Using VASP 6.6.1 at the HSE03 level, the band gaps were computed for 11 crystals of space group R3, and the table below reports them. The structures used here were relaxed beforehand with PBEsol, a separate method from the one used for the properties. The mean atomic mass is not a calculated result. It follows directly from the chemical formula.

```
crystal	band gap (eV)	mean atomic mass (u)
VBe2BO6	4.2	17.58
ScAl2GaO6	6.3	26.46
Al2S3	2.7	30.03
Y2ScAlO6	6.0	34.57
VCd2BO6	3.4	38.26
Sr2CaGa3Si3H3	0.6	42.65
Mg2HfSnO6	5.4	44.18
LaFeSb2O6	2.3	53.43
Sr2CaGa3Ge3H3	0.8	53.78
Co3IrSi4	0.0	60.17
Sr2CaGa3Sn3H3	0.7	65.30
```

As a broad tendency, the crystals with a higher mean atomic mass are the ones with a smaller band gap, though not in every case. The comparison between Mg2HfSnO6 and Al2S3 departs from this pattern, since Mg2HfSnO6 has the higher mean atomic mass, 44.18 u against 30.03 u, while its band gap is larger, 5.4 eV against 2.7 eV.

Calculations of this kind do not show whether all of these crystals can be made, and some of them exist only on paper.